The table below lists the densities of states near the Fermi level of 7 crystals that contain nitrogen, calculated with PBE+SOC in SIESTA. All calculations start from structures that had already been relaxed with PBEsol. The mean atomic mass needs no calculation, since the formula alone fixes it.

```json
[
  {"crystal": "AlBSbN", "structure": "R3m", "DOS within 0.2 eV of the Fermi level (states/eV per atom)": 0.14, "mean atomic mass (u)": 43.39},
  {"crystal": "ZrTi3N2", "structure": "Amm2", "DOS within 0.2 eV of the Fermi level (states/eV per atom)": 0.49, "mean atomic mass (u)": 43.81},
  {"crystal": "Nb4VC2N3", "structure": "P-6m2", "DOS within 0.2 eV of the Fermi level (states/eV per atom)": 0.49, "mean atomic mass (u)": 48.86},
  {"crystal": "ZrNb4N5", "structure": "Immm", "DOS within 0.2 eV of the Fermi level (states/eV per atom)": 0.36, "mean atomic mass (u)": 53.29},
  {"crystal": "NbN", "structure": "WC type", "DOS within 0.2 eV of the Fermi level (states/eV per atom)": 0.12, "mean atomic mass (u)": 53.46},
  {"crystal": "AlGa2As2N", "structure": "P3m1", "DOS within 0.2 eV of the Fermi level (states/eV per atom)": 0.09, "mean atomic mass (u)": 55.05},
  {"crystal": "Ga2InAsN2", "structure": "P3m1", "DOS within 0.2 eV of the Fermi level (states/eV per atom)": 0.11, "mean atomic mass (u)": 59.53}
]
```

The mean atomic mass mostly falls as the density of states near the Fermi level rises. It does not hold for Nb4VC2N3 and AlBSbN. Here the crystal with the higher density of states near the Fermi level, Nb4VC2N3 (0.49 states/eV per atom against 0.14 states/eV per atom), is also the one whose mean atomic mass is higher (48.86 u against 43.39 u).